## Calculated distance to the site's neighbours and maximum gap near the Fermi level of point defects in crystals that contain molybdenum

Below are the distance to the site's neighbours and maximum gap near the Fermi level of 15 point defects in crystals that contain molybdenum. All values come from calculations with PBE+D3(BJ) in VASP.

| crystal | crystal structure | defect | mean distance to neighbours (Å) | max. gap near the Fermi level (eV) |
|---|---|---|---|---|
| WMoSe4 | P-6m2 | 6.25% Cl | 2.5013 | 0.57 |
| WMoSeS3 | P3m1 | 16.7% Bi | 2.9568 | 0.48 |
| WMoSe2S2 | P3m1 | Sb-doped, cell of 24 atoms | 2.7244 | 0.64 |
| MoSeS | P6_3mc | I-doped, +1.5% biaxial strain in the (0001) plane, cell of 24 atoms | 2.7606 | 0.39 |
| WMo2Se3S3 | Cm | 16.7% P | 2.4285 | 0.52 |
| Mo4SeS7 | P3m1 | 4.76% As | 2.5312 | 0.47 |
| Mo4Se5S3 | Cm | 10% P | 2.4043 | 0.32 |
| Mo2TeSe2S | P3m1 | Br-doped, cell of 24 atoms | 2.6010 | 0.45 |
| WMoS4 | P-6m2 | Re-doped, cell of 24 atoms | 2.3885 | 0.61 |
| Mo2TeSeS2 | P3m1 | Bi-doped, cell of 24 atoms | 2.8466 | 0.29 |
| Mo2TeSe3 | P3m1 | Sc-doped, cell of 24 atoms | 2.7187 | 0.38 |
| WMoTe2S2 | P3m1 | P-doped, cell of 24 atoms | 2.4362 | 0.36 |
| W3MoTe8 | Pmm2 | Bi-doped, cell of 24 atoms | 2.8588 | 0.50 |
| Mo2SeS3 | Pmm2 | Te-doped, cell of 24 atoms | 2.6882 | 0.72 |
| W3MoSe8 | Pmm2 | Br-doped, cell of 24 atoms | 2.6216 | 0.65 |

The maximum gap near the Fermi level gives no clear indication of the distance to the site's neighbours here. The 5 crystals that contain tellurium have a mean maximum gap near the Fermi level of 0.40 eV, the others one of 0.54 eV.